Minimum optical phonon frequency and mean nearest-neighbour distance for a set of crystals that contain indium

This table holds 10 crystals that contain indium. Each row gives the minimum optical phonon frequency and mean nearest-neighbour distance, calculated with PET-OMat-S+D3(BJ) in UPET.

| crystal | structure | min. optical phonon at Γ (cm⁻¹) | mean nearest-neighbour distance (Å) |
|---|---|---|---|
| GaInP2 | R3m | 53 | 2.406 |
| Ga3InP4 | P-43m | 71 | 2.392 |
| In7Sb3As3P | P1 | 44 | 2.659 |
| AlInSe3 | R3c | 64 | 2.560 |
| In2SeS | P-3m1 | 19 | 2.599 |
| ScInTeSe2 | R3m | 26 | 2.751 |
| AlInAs2 | R3m | 47 | 2.499 |
| Sc2GaIn2N5 | Cm | 118 | 2.210 |
| MgInSe2I | P2/m | 38 | 2.682 |
| GaInN2 | P3m1 | 109 | 2.004 |

At the top of the minimum optical phonon frequency scale stands Sc2GaIn2N5, with 118 cm⁻¹. At the bottom stands In2SeS, with 19 cm⁻¹. The table shows a trend. The minimum optical phonon frequency is usually lower in crystals whose mean nearest-neighbour distance is larger. An exception is MgInSe2I against In2SeS: MgInSe2I has the larger mean nearest-neighbour distance of the two (2.682 Å against 2.599 Å), yet its minimum optical phonon frequency of 38 cm⁻¹ is higher than that of In2SeS (19 cm⁻¹).

Keep in mind that calculations of this kind cannot tell us whether every crystal here can be made. Some are only known on paper.